**Computed work function and net spin moment per atom across films that contain palladium**

In this experiment the work function and net spin moment per atom of 11 films that contain palladium were computed with r2SCAN, and the unnamed code was used for all runs. The table collects the results. Lattice and atomic positions were taken from an earlier relaxation carried out with PBEsol.

| crystal | crystal structure | film | work function (eV) | net moment per atom (μB) |
|---|---|---|---|---|
| Ni3PdPt2(100) | – | 8 Å, Pt at the surface | 5.4 | 0.532 |
| Fe2Ni3Pd3(111) | – | 8 Å, Pd at the surface | 5.1 | 1.181 |
| Ni6PdPt(110) | – | 8 Å, Pt at the surface | 5.0 | 0.719 |
| CoPd(110) | Pmmm | 6.4 Å | 4.9 | 1.177 |
| CoNiPd2(110) | Pmm2 | 10.6 Å | 4.9 | 0.883 |
| Ni3Pd(110) | Pmmm | 8.3 Å | 4.9 | 0.693 |
| Mn5Pd3Pt2Ge5(10-10) | – | 10 Å, Pt at the surface | 4.7 | 1.275 |
| Mn5Ni2Pd3Ge5(10-10) | – | 10 Å, Ni at the surface | 4.5 | 1.294 |
| Co2Ni3Pd(100) | – | 8 Å, Co at the surface | 4.4 | 1.098 |
| Ni5Pd(100) | – | 8 Å, Ni at the surface | 4.2 | 0.708 |
| Th5Mn4Pd6Si10(100) | – | 10 Å, Mn at the surface | 4.1 | 0.565 |

Of all crystals in the table, Mn5Ni2Pd3Ge5(10-10) has the largest net spin moment per atom, at 1.294 μB, and Ni3PdPt2(100) the smallest, at 0.532 μB. Between the net spin moment per atom and the work function, no consistent trend can be seen here.